### Calculated band gaps of crystals of two elements

Calculated values of band gaps are reported here for 6 crystals of two elements. They were obtained with PySCF at the PBEsol+D3(BJ) level. All calculations used structures that had been relaxed beforehand with HSE06. The mean atomic mass is fixed by the chemical formula and is therefore not a result of the calculations. With PBEsol+D3(BJ), calculated band gaps typically fall below measured ones.

| crystal | structure | band gap (eV) | mean atomic mass (u) |
|---|---|---|---|
| SiO2 | P6_322 | 6.35 | 20.03 |
| SnO2 | P6_322 | 2.11 | 50.24 |
| SiC | P3m1 | 1.85 | 20.05 |
| SnS2 | Fd-3m | 1.19 | 60.94 |
| CdS | wurtzite | 0.97 | 72.23 |
| SnSe2 | Fd-3m | 0.35 | 92.22 |

The values of band gap span the interval between 0.35 eV, for SnSe2, and 6.35 eV, for SiO2. There is a general tendency for the mean atomic mass to decrease as the band gap increases. A comparison of SnO2 and SiC runs against this tendency. SnO2 has the larger band gap of the two (2.11 eV against 1.85 eV), while its mean atomic mass (50.24 u) is higher than that of SiC (20.05 u).